In the following table I have gathered the density, minimum optical phonon frequency, maximum zone-centre phonon frequency without LO shift and lattice thermal conductivity at 300 K of 8 crystals of two elements, which were obtained from PET-OMat-S calculations carried out in UPET.

| crystal | density (g/cm³) | min. optical phonon at Γ (cm⁻¹) | max. phonon at Γ, no LO shift (cm⁻¹) | lattice thermal conductivity at 300 K (W/(m K)) |
|---|---|---|---|---|
| RuS2 (Pa-3) | 6.08 | 153.84 | 416.47 | 29.48 |
| Mg3P2 (P-3m1) | 2.28 | 143.57 | 331.27 | 2.35 |
| SiC7 (P-43m) | 3.35 | 519.91 | 1195.34 | 231.20 |
| Ge3Sn (P-3m1) | 5.17 | 33.47 | 260.32 | 17.56 |
| SiO2 (P3_121) | 2.50 | 118.17 | 1133.74 | 5.59 |
| Mg3Sb2 (P-3m1) | 3.96 | 71.43 | 237.74 | 1.12 |
| FeSe2 (Pnnm) | 7.13 | 147.00 | 304.34 | 26.64 |
| ZnTe (wurtzite) | 5.42 | 37.84 | 170.76 | 12.67 |

Crystals with a higher maximum zone-centre phonon frequency without LO shift tend to have a higher minimum optical phonon frequency as well, although this is a general tendency and not a strict rule. SiO2 does not follow this trend, however: its maximum zone-centre phonon frequency without LO shift is higher than that of FeSe2 (1133.74 cm⁻¹ against 304.34 cm⁻¹), yet its minimum optical phonon frequency, 118.17 cm⁻¹, is lower than the 147.00 cm⁻¹ of FeSe2. The minimum optical phonon frequency ranges from 33.47 cm⁻¹ for Ge3Sn, which has the lowest minimum optical phonon frequency, up to 519.91 cm⁻¹ for SiC7, which has the highest minimum optical phonon frequency.